Mean nearest-neighbour distance and minimum optical phonon frequency of crystals of three elements

The values in the following table, the mean nearest-neighbour distance and minimum optical phonon frequency of 10 crystals of three elements, were obtained from revPBE calculations in VASP. The mean atomic mass in the table is not a result of the calculations but follows directly from the formula.

```
crystal          structure  mean nearest-neighbour distance (Å)  mean atomic mass (u)  min. optical phonon at Γ (cm⁻¹)
GaAl3N4              Pm-3m                                2.072                  25.8                              216
LiNbO3    cubic perovskite                                2.149                  29.6                             −253
AgNbO3    cubic perovskite                                2.172                  49.8                             −233
KNbO3     cubic perovskite                                2.192                  36.0                             −271
Si2Ge3Sn             I-4m2                                2.503                  65.5                               62
Al2SbAs              P-4m2                                2.574                  62.7                               81
TaCo2Rh             P4/mmm                                2.644                 100.4                              129
Li4BrCl3              Cmmm                                2.648                  26.8                               74
TaCo2Ir             P4/mmm                                2.655                 122.8                              120
KZnP              P6_3/mmc                                2.776                  45.2                               49
```

Knowing the mean atomic mass of one of these crystals tells us little about its minimum optical phonon frequency. The 3 crystals that contain niobium have a mean minimum optical phonon frequency of −252 cm⁻¹, against 104 cm⁻¹ for the others.

Negative values in the phonon table are how imaginary frequencies are written, so any structure whose row contains one is not stable in this form.